This table collects 10 crystals that contain barium. Their maximum zone-centre phonon frequency without LO shift and Debye temperature were calculated with the unnamed plane-wave code at the PBEsol level.

```json
[
  {"crystal": "Ba3HfTi2O9 (P-3m1)", "max. phonon at Γ, no LO shift (cm⁻¹)": 776.8, "elastic Debye temperature (K)": 557},
  {"crystal": "BaSrTiNbO6 (F-43m)", "max. phonon at Γ, no LO shift (cm⁻¹)": 759.3, "elastic Debye temperature (K)": 592},
  {"crystal": "BaSrGe2O6 (Fm-3m)", "max. phonon at Γ, no LO shift (cm⁻¹)": 727.4, "elastic Debye temperature (K)": 621},
  {"crystal": "Ba2NbInO6 (P4/mmm)", "max. phonon at Γ, no LO shift (cm⁻¹)": 721.7, "elastic Debye temperature (K)": 480},
  {"crystal": "Ba4CaO5 (I4/m)", "max. phonon at Γ, no LO shift (cm⁻¹)": 326.2, "elastic Debye temperature (K)": 323},
  {"crystal": "Ba6SiGeO2 (P4/mmm)", "max. phonon at Γ, no LO shift (cm⁻¹)": 315.2, "elastic Debye temperature (K)": 240},
  {"crystal": "BaSrCu2S2F2 (P4mm)", "max. phonon at Γ, no LO shift (cm⁻¹)": 305.7, "elastic Debye temperature (K)": 325},
  {"crystal": "BaAl3Cu (I4mm)", "max. phonon at Γ, no LO shift (cm⁻¹)": 278.5, "elastic Debye temperature (K)": 344},
  {"crystal": "BaGa3Cu (I4mm)", "max. phonon at Γ, no LO shift (cm⁻¹)": 176.3, "elastic Debye temperature (K)": 274},
  {"crystal": "BaHfZn2 (P4/mmm)", "max. phonon at Γ, no LO shift (cm⁻¹)": 152.0, "elastic Debye temperature (K)": 223}
]
```

Looking at maximum zone-centre phonon frequency without LO shift and Debye temperature side by side, most crystals with a higher maximum zone-centre phonon frequency without LO shift also show a higher Debye temperature. One exception is Ba3HfTi2O9. Its maximum zone-centre phonon frequency without LO shift is higher than that of BaSrGe2O6 (776.8 cm⁻¹ against 727.4 cm⁻¹), yet its Debye temperature is lower (557 K against 621 K). The same happens with Ba4CaO5 and BaAl3Cu. Although Ba4CaO5 has a higher maximum zone-centre phonon frequency without LO shift than BaAl3Cu (326.2 cm⁻¹ versus 278.5 cm⁻¹), its Debye temperature of 323 K is lower than that of BaAl3Cu, which is 344 K. Of all entries, BaHfZn2 has the lowest Debye temperature and BaSrGe2O6 the highest, at 223 K and 621 K respectively. Averaged over the 6 crystals that contain oxygen, the Debye temperature is 469 K. For the remaining crystals it is 292 K.